For 11 crystals of three elements, the Debye temperature, longitudinal speed of sound and density were calculated with PBEsol, using the unnamed plane-wave code, and are collected in the following table.

```
crystal   structure  elastic Debye temperature (K)  longitudinal speed of sound (km/s)  density (g/cm³)
WMoN2         P-6m2                         570.45                                 7.0            12.78
AlInPt6      P4/mmm                         290.14                                 4.4            17.88
In4SbP3       P-43m                         253.70                                 4.3             5.08
ThZr2O6        C2/m                         402.55                                 5.8             6.52
SrTiO3          R3m                         535.54                                 7.0             5.16
Li2PbF6        P321                         258.82                                 3.4             5.12
ThPt2Si2       Fmmm                         269.24                                 4.4            12.81
ScTl3C3    P6_3/mmc                         272.55                                 3.9             9.89
Ti4C3N        Pm-3m                         977.64                                10.4             5.15
Ti3CN2        P-3m1                         964.62                                10.3             5.35
In2SbAs       P-4m2                         211.23                                 3.7             5.65
```

The longitudinal speed of sound is highest for Ti4C3N (10.4 km/s) and lowest for Li2PbF6 (3.4 km/s). Where the Debye temperature is higher, the longitudinal speed of sound is mostly higher too.

Against this tendency, Li2PbF6 has a higher Debye temperature than In4SbP3 (258.82 K against 253.70 K) and still a lower longitudinal speed of sound (3.4 km/s against 4.3 km/s). The 3 crystals that contain nitrogen have a mean longitudinal speed of sound of 9.2 km/s, and the others one of 4.6 km/s.